**Calculated distance to the site's neighbours and change in volume per atom of point defects in crystals that contain silver**

We calculated the distance to the site's neighbours and change in volume per atom of 10 point defects in crystals that contain silver with PBEsol. The calculations used the unnamed code. The table gives the results.

```
crystal,crystal structure,defect,mean distance to neighbours (Å),change in volume (%)
LiTa2AgO6,R3,"Nb-doped, cell of 40 atoms",1.997,-0.007
CdAg2GeTe4,I-42m,"Sn-doped, cell of 32 atoms",2.782,1.260
Cs3K2AgSb2,R-3m,"Au-doped, cell of 32 atoms",2.662,-0.266
AgSn2,fluorite,"Al-doped, cell of 24 atoms",2.767,-1.546
CdAg2SiS4,Pmn2_1,"Cu-doped, cell of 32 atoms",2.293,-2.611
AgBr,wurtzite,"Cl-doped, cell of 48 atoms",2.560,-0.526
GaAgO2,R-3m,25% Hg,2.212,2.559
Ag3Pt,Cu3Au type,"Ni-doped, cell of 32 atoms",2.797,-0.712
Mg2AlAgTe4,I-42m,"Zn-doped, cell of 40 atoms",2.625,-0.257
Ag,fcc,"Nb-doped, cell of 27 atoms",2.866,0.445
```

The distance to the site's neighbours is largest for Nb-doped Ag, at 2.866 Å, and smallest for Nb-doped LiTa2AgO6, at 1.997 Å. The distance to the site's neighbours does not follow the change in volume per atom in any clear way here.